### Point defects in crystals that contain tungsten: calculated maximum gap near the Fermi level, distance to the site's neighbours and change in volume per atom

Calculated maximum gap near the Fermi level, distance to the site's neighbours and change in volume per atom of 8 point defects in crystals that contain tungsten are collected in the table. All values were obtained with PBEsol in the unnamed plane-wave code.

```json
[
  {"crystal": "WPb2O5", "crystal structure": "C2/m", "defect": "V-doped, cell of 32 atoms", "max. gap near the Fermi level (eV)": 2.74, "mean distance to neighbours (Å)": 1.72, "change in volume (%)": -4.4},
  {"crystal": "SrWO4", "crystal structure": "I4_1/a", "defect": "10% Lu", "max. gap near the Fermi level (eV)": 4.21, "mean distance to neighbours (Å)": 2.36, "change in volume (%)": -2.4},
  {"crystal": "WPbO4", "crystal structure": "I4_1/a", "defect": "N-doped, cell of 24 atoms", "max. gap near the Fermi level (eV)": 2.58, "mean distance to neighbours (Å)": 1.84, "change in volume (%)": -1.8},
  {"crystal": "MgWO4", "crystal structure": "P2/c", "defect": "Cu-doped, cell of 24 atoms", "max. gap near the Fermi level (eV)": 1.89, "mean distance to neighbours (Å)": 2.08, "change in volume (%)": -0.6},
  {"crystal": "WMoO6", "crystal structure": "P4cc", "defect": "N-doped, cell of 32 atoms", "max. gap near the Fermi level (eV)": 0.28, "mean distance to neighbours (Å)": 1.80, "change in volume (%)": 0.5},
  {"crystal": "CaWO4", "crystal structure": "I4_1/a", "defect": "12.5% Bi", "max. gap near the Fermi level (eV)": 3.65, "mean distance to neighbours (Å)": 2.44, "change in volume (%)": 0.6},
  {"crystal": "WO3", "crystal structure": "P6/mmm", "defect": "3.7% Si", "max. gap near the Fermi level (eV)": 1.23, "mean distance to neighbours (Å)": 1.65, "change in volume (%)": 2.3},
  {"crystal": "BaWO4", "crystal structure": "I4_1/a", "defect": "S-doped, cell of 24 atoms", "max. gap near the Fermi level (eV)": 3.39, "mean distance to neighbours (Å)": 2.19, "change in volume (%)": 4.4}
]
```

A larger maximum gap near the Fermi level is, in most cases, accompanied by a larger distance to the site's neighbours. The trend does not hold for V-doped WPb2O5 and Cu-doped MgWO4. Although the maximum gap near the Fermi level of V-doped WPb2O5 is larger (2.74 eV compared with 1.89 eV), its distance to the site's neighbours is smaller, at 1.72 Å against 2.08 Å.